**Computed values: maximum zone-centre phonon frequency without LO shift, formation energy and band gap of crystals that contain sodium**

Below you will find 8 crystals that contain sodium. Their maximum zone-centre phonon frequency without LO shift, formation energy and band gap were calculated with PBE, and VASP was the program used.

\begin{tabular}{lrrrr}
\hline
crystal & structure & max. phonon at Γ, no LO shift (cm⁻¹) & formation energy (eV/atom) & band gap (eV) \\
\hline
NaMo3S3 & P6\_3/m & 351 & -0.733 & 0.00 \\
Na3Ag2F5 & Immm & 325 & -2.004 & 0.99 \\
Na6BiP & P-6m2 & 210 & -0.341 & 0.00 \\
KNaNbSbO6 & Pmmm & 827 & -2.035 & 1.38 \\
NaPSeS & R3m & 335 & -0.369 & 0.64 \\
NaHf2BiO6 & P4mm & 789 & -2.651 & 2.76 \\
NaLiSi2 & Imm2 & 562 & 0.264 & 0.18 \\
NaAg3Cl4 & P-43m & 190 & -0.799 & 1.86 \\
\hline
\end{tabular}

As a general pattern, the band gap tends to be smaller where the formation energy is higher. Some crystals may not follow it. Exceptions do occur, such as NaLiSi2 compared with NaMo3S3. With 0.264 eV/atom against -0.733 eV/atom, NaLiSi2 has the higher formation energy, but its band gap (0.18 eV) is larger than that of NaMo3S3 (0.00 eV).